# Calculated maximum gap near the Fermi level, change in volume per atom and distance to the site's neighbours of point defects in crystals that contain phosphorus

For 9 point defects in crystals that contain phosphorus, the table gives the maximum gap near the Fermi level, change in volume per atom and distance to the site's neighbours, as calculated with PBEsol in VASP.

```
crystal      crystal structure                                                               defect  max. gap near the Fermi level (eV)  change in volume (%)  mean distance to neighbours (Å)
AlBPN                      R3m                                           Si-doped, cell of 28 atoms                               0.803                 5.324                           1.9561
GaAlP2                     R3m  C-doped, +4.5% biaxial strain in the (0001) plane, cell of 28 atoms                               0.457                -2.091                           2.0618
K3Li3AsP                   R3m                                           Sn-doped, cell of 32 atoms                               0.440                 2.995                           2.7126
Mg3P2                    Pn-3m                                                             12.5% Se                               0.337                 1.560                           2.7602
AlInAsP                   P3m1                       25% Se, +1% biaxial strain in the (0001) plane                               0.924                 0.414                           2.6335
AlGa2AsP2                I-4m2                                           Sn-doped, cell of 30 atoms                               1.182                 1.781                           2.5711
AlIn5P6                  P-4m2                                           Cd-doped, cell of 48 atoms                               0.794                 0.783                           2.5339
Al2GaInAs3P               Amm2                                           Zn-doped, cell of 32 atoms                               0.461                -0.393                           2.4209
BP                 zinc blende                                            S-doped, cell of 54 atoms                               1.048                -0.149                           1.9757
```

Si-doped AlBPN has the largest change in volume per atom in the table, 5.324 %, and C-doped GaAlP2 the smallest, -2.091 %. Change in volume per atom and distance to the site's neighbours appear unrelated in these data. Of the crystals, 3 contain gallium. Their mean change in volume per atom is -0.234 %, against 1.821 % for the others.